# Calculated band gaps for crystals that contain gallium

None of the values in this table are measured. The band gaps of these 6 crystals that contain gallium come from AM05 calculations carried out in ABINIT. The structures used here had already been relaxed with another method, PBEsol. One column is not a result of the calculations at all: the mean atomic mass is given by the formula.

```
crystal,structure,mean atomic mass (u),band gap (eV)
GaInAs2,R3m,84,0.0
AlGa3Sb2P2,Pmm2,68,0.3
Sc2GaN3,I4/mmm,34,0.4
Ga3AlN4,P-43m,37,2.4
Sc2GaInO6,R-3,37,3.5
ScGaO3,R-3,33,4.2
```

As a rule, the crystals with a larger band gap have a lower mean atomic mass, though the rule is not strict. Sc2GaInO6 and Sc2GaN3 run against this: Sc2GaInO6 has the larger band gap (3.5 eV against 0.4 eV), yet its mean atomic mass is higher (37 u against 34 u).